Below are the band gap and effective electron mass for 7 crystals of space group R-3m. I obtained every value from r2SCAN calculations run in the unnamed plane-wave code. All structures were relaxed beforehand with PBEsol, and I kept them fixed for the calculations reported here.

| crystal | band gap (eV) | electron mass (mₑ) |
|---|---|---|
| Zr4HfO10 | 3.955 | 0.91 |
| Zr4GeO10 | 2.804 | 3.86 |
| Zr4TiO10 | 2.476 | 3.23 |
| AlCuO2 | 2.257 | 0.71 |
| AlCuSe2 | 1.328 | 0.35 |
| MgPb6Se7 | 0.478 | 0.22 |
| ZnPb6Te7 | 0.355 | 0.14 |

Of the crystals in the table, Zr4HfO10 has the largest band gap (3.955 eV) and ZnPb6Te7 the smallest band gap (0.355 eV). On the whole, a larger effective electron mass is mostly found in the crystals whose band gap is larger. I note an exception in Zr4HfO10 compared with Zr4GeO10: its band gap is larger (3.955 eV versus 2.804 eV), while its effective electron mass is smaller (0.91 mₑ versus 3.86 mₑ). The 4 crystals that contain oxygen have a mean band gap of 2.873 eV, while the others average 0.720 eV.